Each row gives one of 7 point defects in crystals that contain potassium, with the change in volume per atom and maximum atomic spin moment calculated with PBEsol in the unnamed plane-wave code.

| crystal | crystal structure | defect | change in volume (%) | max. spin moment of an atom (μB) |
|---|---|---|---|---|
| KLaTaFeO6 | P4mm | 16.7% N | -1.68 | 2.492 |
| KAgO | I4/mmm | Co-doped, cell of 36 atoms | -0.97 | 1.604 |
| KTaO3 | cubic perovskite | 8.33% N | 1.13 | 0.483 |
| KAuS | Cmcm | P-doped, cell of 24 atoms | 0.50 | 0.253 |
| K3NbO8 | I-42m | 16.7% Ca | -3.05 | 0.235 |
| KPd2O3 | R-3m | Sr-doped, cell of 48 atoms | -0.71 | 0.157 |
| K5CuSb2 | R-3m | 14.3% Pb, +1.2% biaxial strain in the (0001) plane | 0.30 | 0.139 |

At 1.13 %, the change in volume per atom of KTaO3 with 8.33% N is the largest in the table. That of K3NbO8 with 16.7% Ca, at -3.05 %, is the smallest. The change in volume per atom does not follow the maximum atomic spin moment in any clear way here.